Below are the density of states near the Fermi level, formation energy and volume per atom of 9 crystals that contain palladium. They come from AM05 calculations in SIESTA. The column for mean atomic mass is derived from the formula rather than calculated.

```
crystal     structure  DOS within 0.2 eV of the Fermi level (states/eV per atom)  formation energy (eV/atom)  mean atomic mass (u)  volume per atom (Å³)
ZrAlPd           Imma                                                      1.083                      -0.742                 74.88                  16.7
PdPtSiGe       P2_1/m                                                      0.264                      -0.579                100.55                  15.5
Ag2PdGeO4       I-4m2                                                      0.355                      -0.482                 57.35                  12.1
InAuPd2        P4/mmm                                                      0.182                      -0.451                131.16                  16.3
MgPd3      Cu3Au type                                                      0.908                      -0.435                 85.89                  14.8
Pd3Si2          P-6m2                                                      0.445                      -0.431                 75.09                  15.2
Ag2PdPbO4       I-4m2                                                      0.461                      -0.427                 74.17                  13.4
Pd2Pt           P-3m1                                                      1.915                      -0.018                135.97                  14.5
Fe4Co3Pd       P4/mmm                                                      0.692                      -0.003                 63.32                  11.5
```

The volume per atom largely runs against the formation energy. Crystals with a higher formation energy mostly show a smaller volume per atom. An exception is Pd3Si2. Its formation energy of -0.431 eV/atom is higher than the -0.482 eV/atom of Ag2PdGeO4. Its volume per atom of 15.2 Å³ is larger than the 12.1 Å³ of Ag2PdGeO4. The volume per atom is largest for ZrAlPd, at 16.7 Å³, and smallest for Fe4Co3Pd, at 11.5 Å³.